The density and mean nearest-neighbour distance of 12 crystals of three elements have been calculated with SevenNet-l3i5, using SevenNet. The results are collected in the following table. The values of mean atomic mass were obtained from the formula, not from the calculations.

```
crystal   structure  mean atomic mass (u)  density (g/cm³)  mean nearest-neighbour distance (Å)
MgZnO2           Cm                    30             4.10                                 1.99
TaCrN2       P4/mmm                    65            10.86                                 2.14
Si6GeSn       P-42m                    45             3.32                                 2.42
TaAlRu2      P4/mmm                   103            11.17                                 2.68
MnMoN2        P-6m2                    45             7.83                                 2.11
MnCdTe2        P312                   106             6.56                                 2.94
In2CuO4      I4/mmm                    51             7.09                                 2.08
Zn7HgSe8         Pm                    81             5.45                                 2.50
Ti2PtRh      P4/mmm                    98            10.46                                 2.73
La3TiO6        P3m1                    56             6.23                                 2.29
AlInP2       P4/mmm                    51             4.52                                 2.65
ScBiO3          R3c                    60             7.15                                 2.12
```

A tendency is seen for the mean nearest-neighbour distance to rise with the mean atomic mass: a higher mean atomic mass mostly goes with a larger mean nearest-neighbour distance. Against the trend, a higher mean atomic mass is found for TaCrN2 than for AlInP2 (65 u and 51 u), whereas the mean nearest-neighbour distance of TaCrN2 is smaller: 2.14 Å, compared with 2.65 Å. The largest mean nearest-neighbour distance in the table is found for MnCdTe2 (2.94 Å), the smallest for MgZnO2 (1.99 Å).